### Computed volume per atom and Debye temperature for crystals that contain germanium

For 9 crystals that contain germanium, the volume per atom and Debye temperature were obtained from SevenNet-0 calculations in SevenNet and are collected in the following table.

| crystal | structure | volume per atom (Å³) | elastic Debye temperature (K) |
|---|---|---|---|
| Ag2HgGeSe4 | I-42m | 27.72 | 134.54 |
| MnCu4HgGe2Te8 | Amm2 | 28.91 | 150.90 |
| NiPd2PtGe4 | Pm | 15.86 | 190.54 |
| Co2Ni3Pd3Ge8 | Pm | 14.56 | 243.38 |
| ScNiGe | P-62m | 15.61 | 329.99 |
| HfIn2GeO7 | Cm | 14.52 | 337.75 |
| Zr3Ge3N8 | R3 | 14.03 | 354.07 |
| Nb2GeC | R-3m | 14.68 | 362.87 |
| GePbO4 | Cmmm | 12.09 | 404.10 |

A higher Debye temperature is generally accompanied by a smaller volume per atom, although the trend is not strict. Contrary to this tendency, Nb2GeC has a higher Debye temperature than HfIn2GeO7 (362.87 K against 337.75 K), while its volume per atom is larger (14.68 Å³ against 14.52 Å³). The highest Debye temperature in the table is found for GePbO4 (404.10 K), and the lowest for Ag2HgGeSe4 (134.54 K).